Change in volume per atom and distance to the site's neighbours of chlorine-doped crystals that contain selenium

We ran MACE-MPA-0 calculations in MACE on 9 chlorine-doped crystals that contain selenium, and the table shows the resulting change in volume per atom and distance to the site's neighbours.

\begin{tabular}{lrrrr}
\hline
crystal & crystal structure & defect & change in volume (\%) & mean distance to neighbours (Å) \\
\hline
Ca4Te3Se & Pm-3m & Cl-doped, cell of 32 atoms & 0.1 & 3.305 \\
Pb2SeS & P4/nmm & Cl-doped, cell of 32 atoms & 1.0 & 3.174 \\
CaSe & rock salt & Cl-doped, cell of 32 atoms & -1.5 & 3.041 \\
Cd4Te3Se & Pmm2 & Cl-doped, cell of 32 atoms & 0.9 & 2.953 \\
Cd2TeSe & P-4m2 & Cl-doped, cell of 32 atoms & 0.7 & 2.937 \\
Cd5SeS4 & R3m & Cl-doped, cell of 30 atoms & 1.2 & 2.858 \\
Mg3Se2S & P3m1 & Cl-doped, cell of 24 atoms & 0.4 & 2.788 \\
Mg2Zn4SeS5 & P3m1 & Cl-doped, cell of 36 atoms & -0.4 & 2.651 \\
Zn3Se2S & P3m1 & Cl-doped, cell of 24 atoms & -0.5 & 2.606 \\
\hline
\end{tabular}

No clear trend links the distance to the site's neighbours to the change in volume per atom in the data shown here.